**Surface energy, mean nearest-neighbour distance, minimum direct gap and ionisation energy of films that contain strontium**

The values in the following table are the surface energy, mean nearest-neighbour distance, minimum direct gap and ionisation energy of 6 films that contain strontium. I obtained them from LDA calculations carried out in VASP 6.6.1.

| crystal | crystal structure | film | surface energy (J/m²) | mean nearest-neighbour distance (Å) | minimum direct gap (eV) | ionisation energy (eV) |
|---|---|---|---|---|---|---|
| SrO(110) | rock salt | 5.4 Å | 1.558 | 2.46 | 1.0 | 3.132 |
| SrLiSb(010) | Pnma | 9.5 Å | 0.768 | 2.85 | 1.0 | 3.268 |
| BaSrCuBrO2(11-20) | R3m | 4.1 Å | 0.599 | 2.15 | 1.6 | 3.316 |
| SrAgAs(11-20) | P6_3/mmc | 4.4 Å | 0.981 | 2.70 | 0.6 | 4.042 |
| Sr2HfTiO6(100) | I4/m | 8.3 Å | 1.416 | 2.02 | 3.0 | 6.478 |
| Sr2TiSnO6(100) | I4/m | 11.1 Å | 1.339 | 2.03 | 2.7 | 6.610 |

Of the crystals listed, Sr2HfTiO6(100) has the largest minimum direct gap, 3.0 eV, and SrAgAs(11-20) the smallest, 0.6 eV. A larger minimum direct gap mostly goes with a smaller mean nearest-neighbour distance in this table. Compare SrLiSb(010) and SrAgAs(11-20). Although the minimum direct gap of SrLiSb(010) (1.0 eV) is larger than that of SrAgAs(11-20) (0.6 eV), the mean nearest-neighbour distance of SrLiSb(010) (2.85 Å) is larger than that of SrAgAs(11-20) (2.70 Å).